Formation energy, volume per atom and maximum zone-centre phonon frequency without LO shift of crystals of space group Pmm2 that contain selenium

We calculate the formation energy, volume per atom and maximum zone-centre phonon frequency without LO shift of 6 crystals of space group Pmm2 that contain selenium. We use SevenNet-0 and run the calculations in SevenNet 0.13.0. The table below shows the results. Mean atomic mass is a property of the formula. It is not an output of the calculations. We cannot tell from these calculations whether all the crystals can be made. Some of them are so far only on paper.

```
crystal,formation energy (eV/atom),volume per atom (Å³),"max. phonon at Γ, no LO shift (cm⁻¹)",mean atomic mass (u)
Cd2Hg2Te3Se,-0.3465,35.1,149.23,135.97
HfTiPb2Se6,-0.8288,29.6,381.50,111.46
TiSnPb2Se6,-0.5763,30.1,382.38,105.48
Ge8Te3Se3S2,-0.1524,25.2,237.96,79.05
CsTiSeO,-1.6552,27.6,412.46,68.94
MgZn2Se3,-0.8899,24.7,272.06,65.33
```

The mean atomic mass and the volume per atom tend to rise together. A higher mean atomic mass usually goes with a larger volume per atom. TiSnPb2Se6 has a mean atomic mass of 105.48 u and a volume per atom of 30.1 Å³. HfTiPb2Se6 has a higher mean atomic mass, 111.46 u. Its volume per atom, 29.6 Å³, is nonetheless smaller. This pair goes against the trend. Cd2Hg2Te3Se has the largest volume per atom in the table, at 35.1 Å³. MgZn2Se3 has the smallest, at 24.7 Å³.